### Calculated values of longitudinal speed of sound, Poisson's ratio, Young's modulus and density across crystals of space group C2/m

We compute the longitudinal speed of sound, Poisson's ratio, Young's modulus and density of 18 crystals of space group C2/m with rigid-ion Morse, using LAMMPS, and collect the results in the table below.

\begin{tabular}{lrrrr}
\hline
crystal & longitudinal speed of sound (km/s) & Poisson's ratio & Young's modulus (GPa) & density (g/cm³) \\
\hline
Mg4SiSnO8 & 7.57 & 0.31 & 168.74 & 4.055 \\
Mg4ZrTiO8 & 7.84 & 0.31 & 166.19 & 3.749 \\
MgZn4O5 & 7.09 & 0.25 & 277.41 & 6.642 \\
Ba4ZrSnO8 & 5.26 & 0.29 & 133.13 & 6.298 \\
MgZnSiO4 & 6.68 & 0.31 & 130.01 & 4.077 \\
Al4GeO8 & 8.97 & 0.29 & 252.10 & 4.119 \\
Mg2Ge3O8 & 7.07 & 0.34 & 156.77 & 4.775 \\
Zn2GeSnO6 & 6.57 & 0.28 & 202.74 & 6.040 \\
Mg2Zn2SiSnO8 & 6.95 & 0.31 & 174.70 & 5.031 \\
Mg2Si2GeO8 & 8.15 & 0.25 & 206.92 & 3.730 \\
Al4SiO8 & 9.60 & 0.29 & 258.08 & 3.651 \\
Mg3Zn2O5 & 7.93 & 0.25 & 263.55 & 5.046 \\
SrCa4O5 & 6.99 & 0.27 & 150.45 & 3.825 \\
Mg5ZnSi2O10 & 8.35 & 0.29 & 185.27 & 3.490 \\
Al4SnO8 & 8.26 & 0.30 & 224.87 & 4.439 \\
Sr3Ca2O5 & 5.86 & 0.27 & 124.47 & 4.513 \\
Al2O3 & 9.52 & 0.31 & 246.66 & 3.791 \\
BaZr2O5 & 6.34 & 0.28 & 170.10 & 5.407 \\
\hline
\end{tabular}

A higher Young's modulus mostly goes with a higher longitudinal speed of sound in this set. Compared with Mg5ZnSi2O10, MgZn4O5 has a higher Young's modulus (277.41 GPa against 185.27 GPa), yet a lower longitudinal speed of sound (7.09 km/s against 8.35 km/s), contrary to the trend. The table spans Young's modulus values between 124.47 GPa, for Sr3Ca2O5, and 277.41 GPa, for MgZn4O5.